**Volume per atom, band gap and bulk modulus in crystals that contain copper, calculated values**

The table holds 9 crystals that contain copper. It lists their volume per atom, band gap and bulk modulus. The unnamed code was used to compute these with HSE12s.

| crystal | structure | volume per atom (Å³) | band gap (eV) | bulk modulus (GPa) |
|---|---|---|---|---|
| AlGaCu2O4 | R-3m | 10.33 | 3.26 | 184 |
| Al2NiCu | Heusler | 12.36 | 0.00 | 147 |
| GaCu7 | Fm-3m | 12.42 | 0.00 | 117 |
| Cu7Ge | Fm-3m | 12.43 | 0.00 | 117 |
| Al3NiCu2 | P4/mmm | 12.68 | 0.00 | 134 |
| In8CoCuPd2 | I4/mmm | 20.99 | 0.00 | 82 |
| Ga2Cu2TeS3 | C2 | 21.01 | 2.08 | 68 |
| GaCuTeS | Cc | 23.05 | 1.87 | 62 |
| Ga2Cu2Te3S | C2 | 25.35 | 1.65 | 56 |

Crystals with a larger volume per atom mostly have a lower bulk modulus. This is a tendency, not a strict rule. An exception: Al3NiCu2 has a volume per atom of 12.68 Å³, above the 12.42 Å³ of GaCu7. Its bulk modulus, 134 GPa, is higher than the 117 GPa of GaCu7. The mean bulk modulus is 155 GPa for the 3 crystals that contain aluminium. It is 84 GPa for the others. The bulk modulus ranges from 56 GPa to 184 GPa. The low end is Ga2Cu2Te3S. The high end is AlGaCu2O4.